### Overview of Fermi velocity and maximum zone-centre phonon frequency without LO shift for crystals of space group I4/mmm that contain germanium

Below are 7 crystals of space group I4/mmm that contain germanium with their Fermi velocity and maximum zone-centre phonon frequency without LO shift, as calculated in VASP 6.6.1 with PBEsol.

<table>
<tr><th>crystal</th><th>mean Fermi velocity (×10⁵ m/s)</th><th>max. phonon at Γ, no LO shift (cm⁻¹)</th></tr>
<tr><td>WGe2</td><td>4.67</td><td>269.1</td></tr>
<tr><td>Ge</td><td>16.36</td><td>295.8</td></tr>
<tr><td>TiGe3</td><td>4.59</td><td>216.0</td></tr>
<tr><td>MoGe2</td><td>4.00</td><td>264.3</td></tr>
<tr><td>TaGe2</td><td>7.90</td><td>227.3</td></tr>
<tr><td>NbGe3</td><td>4.86</td><td>189.3</td></tr>
<tr><td>RuGe2</td><td>3.75</td><td>237.8</td></tr>
</table>

The Fermi velocity and the maximum zone-centre phonon frequency without LO shift show no obvious trend against each other in this set. Of all crystals in the table, Ge has the highest Fermi velocity (16.36 ×10⁵ m/s) and RuGe2 the lowest Fermi velocity (3.75 ×10⁵ m/s).